The table below lists the maximum zone-centre phonon frequency without LO shift and lattice parameter a of 9 crystals of the CsCl type, which I calculated with PBE in Quantum ESPRESSO.

```
crystal,"max. phonon at Γ, no LO shift (cm⁻¹)",a (Å)
NiB,307.03,2.5170
ZnNi,236.65,2.8870
AlNi,289.86,2.8919
TiBe,472.06,2.9330
TaRu,136.84,3.1718
ScRu,208.21,3.2094
ZrRu,181.11,3.2723
RbF,96.84,3.4519
CsCl,75.25,4.1997
```

TiBe has the highest maximum zone-centre phonon frequency without LO shift in the table, at 472.06 cm⁻¹, and CsCl the lowest maximum zone-centre phonon frequency without LO shift, at 75.25 cm⁻¹. Sorting the table by lattice parameter a puts most crystals in roughly the reverse order by maximum zone-centre phonon frequency without LO shift, so a larger lattice parameter a usually means a lower maximum zone-centre phonon frequency without LO shift. An example against the trend: TiBe has a larger lattice parameter a than ZnNi, 2.9330 Å compared with 2.8870 Å, and still a higher maximum zone-centre phonon frequency without LO shift, 472.06 cm⁻¹ compared with 236.65 cm⁻¹. ZnNi and TiBe differ little in lattice parameter a (2.8870 Å versus 2.9330 Å) and clearly in maximum zone-centre phonon frequency without LO shift (236.65 cm⁻¹ versus 472.06 cm⁻¹).